### A table of density, maximum zone-centre phonon frequency without LO shift and mean nearest-neighbour distance for crystals that contain niobium

We calculated the density, maximum zone-centre phonon frequency without LO shift and mean nearest-neighbour distance of 12 crystals that contain niobium with MACE-MPA-0, using MACE 0.3.16, and collect the results here. Unlike the other columns, the mean atomic mass is taken from the formula rather than calculated.

```
crystal             density (g/cm³)  max. phonon at Γ, no LO shift (cm⁻¹)  mean atomic mass (u)  mean nearest-neighbour distance (Å)
Ti2NbMoO8 (C222)              4.397                                 778.0                    34                                 2.00
ZrNbO4 (C2/m)                 4.928                                 597.7                    41                                 2.05
ScNbO4 (P2_1)                 4.931                                 743.7                    34                                 2.04
ZrNbSi2O8 (P-4m2)             5.026                                 767.2                    31                                 1.88
NbCrO4 (Cmmm)                 5.096                                 779.3                    35                                 2.01
Lu2ScNbO7 (Cm)                5.839                                 848.7                    55                                 1.98
Hf2TiNbSi8 (Pmm2)             6.509                                 440.0                    60                                 2.54
Nb3Cr2N5 (C2/m)               7.355                                 474.2                    45                                 2.06
Nb3Sb2 (R-3m)                 8.304                                 192.8                   104                                 2.86
Nb2Co8CuMo (P-4m2)            9.193                                 308.4                    68                                 2.47
NbAlW (P-6m2)                10.135                                 241.8                   101                                 2.66
TaNbN2 (I4_1/amd)            11.329                                 450.9                    75                                 2.19
```

As a rule, the mean nearest-neighbour distance is smaller where the maximum zone-centre phonon frequency without LO shift is higher, with some exceptions. Compare NbCrO4 and ZrNbSi2O8. The maximum zone-centre phonon frequency without LO shift is higher for NbCrO4 (779.3 cm⁻¹ against 767.2 cm⁻¹), but the mean nearest-neighbour distance of NbCrO4 is larger (2.01 Å against 1.88 Å), contrary to the trend.

The 6 crystals that contain oxygen have a mean maximum zone-centre phonon frequency without LO shift of 752.4 cm⁻¹, and the others one of 351.4 cm⁻¹. The maximum zone-centre phonon frequency without LO shift spans from 192.8 cm⁻¹ for Nb3Sb2 to 848.7 cm⁻¹ for Lu2ScNbO7.